# Computed maximum zone-centre phonon frequency without LO shift, minimum optical phonon frequency and mean nearest-neighbour distance for a set of crystals of four elements

The following table gives the maximum zone-centre phonon frequency without LO shift, minimum optical phonon frequency and mean nearest-neighbour distance of 10 crystals of four elements, as calculated in the chgnet package with CHGNet 0.3.0. The mean atomic mass column follows from the chemical formula and does not depend on the calculations.

\begin{tabular}{lrrrr}
\hline
crystal & max. phonon at Γ, no LO shift (cm⁻¹) & min. optical phonon at Γ (cm⁻¹) & mean nearest-neighbour distance (Å) & mean atomic mass (u) \\
\hline
LaAl2SbO6 (R32) & 678.69 & -179.18 & 2.0196 & 41.06 \\
Ti2NbVO8 (Immm) & 740.80 & -51.18 & 1.9824 & 30.63 \\
ReMoN2O2 (Pc) & 659.54 & 82.32 & 2.0003 & 57.03 \\
Li2MoSnO6 (R3) & 683.67 & 83.21 & 1.9919 & 32.45 \\
LaTi2BiO6 (R32) & 530.55 & -60.65 & 2.1015 & 53.96 \\
Y2MnFeO6 (P4/mmm) & 780.46 & -241.26 & 2.0833 & 38.46 \\
Li2TaNbO6 (R-3) & 859.05 & -46.73 & 2.0079 & 38.37 \\
ZrHfGe2O8 (C222) & 818.35 & 70.12 & 1.9531 & 45.25 \\
NbFeSe2O2 (Cmmm) & 674.54 & -156.01 & 2.2160 & 56.45 \\
ZrHfTa2O8 (C222) & 507.82 & 52.10 & 2.0405 & 63.30 \\
\hline
\end{tabular}

The maximum zone-centre phonon frequency without LO shift ranges from 507.82 cm⁻¹ for ZrHfTa2O8 to 859.05 cm⁻¹ for Li2TaNbO6. The maximum zone-centre phonon frequency without LO shift and the mean atomic mass mostly move in opposite directions. A crystal with a higher maximum zone-centre phonon frequency without LO shift usually has a lower mean atomic mass. Compare ZrHfGe2O8 and Li2MoSnO6: the maximum zone-centre phonon frequency without LO shift is higher for ZrHfGe2O8 (818.35 cm⁻¹ as opposed to 683.67 cm⁻¹), yet the mean atomic mass of ZrHfGe2O8 is higher, at 45.25 u against 32.45 u. Although LaAl2SbO6 and NbFeSe2O2 share almost the same maximum zone-centre phonon frequency without LO shift (678.69 cm⁻¹ against 674.54 cm⁻¹), the mean atomic mass of LaAl2SbO6 is 41.06 u and that of NbFeSe2O2 is 56.45 u.

A negative entry among the phonon frequencies should be read as an imaginary frequency. It indicates that the structure is not stable in this form.